We calculated the net spin moment per atom and density of states near the Fermi level of 17 crystals of space group P4mm. The method was WC. The calculations ran in FLEUR MaX-R8.1. Before these calculations, all structures were relaxed with PBE.

```
crystal,net moment per atom (μB),DOS within 0.2 eV of the Fermi level (states/eV per atom)
TiCoCuPt,0.063,0.45
TiCoNiCu,0.067,0.46
TiCoCuPd,0.000,0.46
Al2CoNi2Ge,0.093,0.49
Cd3CoAgAu3,0.174,0.56
Cd3CoCu3Ag,0.166,0.56
La2AlCo2As,0.151,0.66
Cd3CoAgPt3,0.215,0.80
FeNiPtW,0.822,0.82
Sc2V2SiGe,0.139,0.94
CrFeNiPt,0.867,0.98
Co3Ni4Cu3,0.664,1.00
MnFeCo3Pt3,1.498,1.03
MnFeCo3Ni3,1.481,1.07
TiCoCuRu,0.271,1.11
Cd3CoAgRu3,0.308,1.13
Mn3Co3Ni4,1.117,1.38
```

The net spin moment per atom and the density of states near the Fermi level tend to rise together. There may be exceptions. Compare CrFeNiPt with TiCoCuRu. CrFeNiPt has a net spin moment per atom of 0.867 μB, TiCoCuRu one of 0.271 μB. Still, CrFeNiPt has a lower density of states near the Fermi level, with 0.98 states/eV per atom against 1.11 states/eV per atom. Cd3CoAgAu3 and Sc2V2SiGe are another exception. Cd3CoAgAu3 has the larger net spin moment per atom, with 0.174 μB against 0.139 μB. Yet its density of states near the Fermi level of 0.56 states/eV per atom is lower than that of Sc2V2SiGe, which is 0.94 states/eV per atom. The highest density of states near the Fermi level in the table belongs to Mn3Co3Ni4, at 1.38 states/eV per atom. The lowest belongs to TiCoCuPt, at 0.45 states/eV per atom. Take the 3 crystals that contain manganese. Their densities of states near the Fermi level average 1.16 states/eV per atom. The remaining crystals average 0.74 states/eV per atom.